# Table of distance to the site's neighbours and change in volume per atom for point defects in crystals that contain tin

For 8 point defects in crystals that contain tin, the table gives the distance to the site's neighbours and change in volume per atom as calculated with PET-OMat-S in UPET.

\begin{tabular}{lrrrr}
\hline
crystal & crystal structure & defect & mean distance to neighbours (Å) & change in volume (\%) \\
\hline
SiSn9 & R3m & 11.1\% Al & 2.688 & -4.0 \\
Au5Sn & R32 & Mo-doped, cell of 24 atoms & 2.905 & -1.6 \\
Sn5Se7 & C2/m & 10\% Bi & 2.823 & -0.1 \\
SnC & I-4m2 & Bi-doped, −1.5\% biaxial strain in the (001) plane, cell of 32 atoms & 2.259 & 0.5 \\
SiSn & Imm2 & 6.67\% Bi, −1.2\% biaxial strain in the (001) plane & 2.824 & 0.7 \\
ZnSnO3 & R32 & 12.5\% Ag & 2.224 & 1.6 \\
Al2Ga2SnO8 & C2/m & 2.5\% Cl & 2.427 & 2.0 \\
Si7Ge4SnC4 & P3m1 & 14.3\% Ga & 2.111 & 2.4 \\
\hline
\end{tabular}

A larger distance to the site's neighbours mostly goes with a smaller change in volume per atom in this table. The tendency does not hold for SiSn with 6.67% Bi and SiSn9 with 11.1% Al: SiSn with 6.67% Bi has the larger distance to the site's neighbours, 2.824 Å against 2.688 Å, but a larger change in volume per atom, 0.7 % against -4.0 %. At the top of the range of distance to the site's neighbours is Mo-doped Au5Sn with 2.905 Å. At the bottom is Si7Ge4SnC4 with 14.3% Ga with 2.111 Å.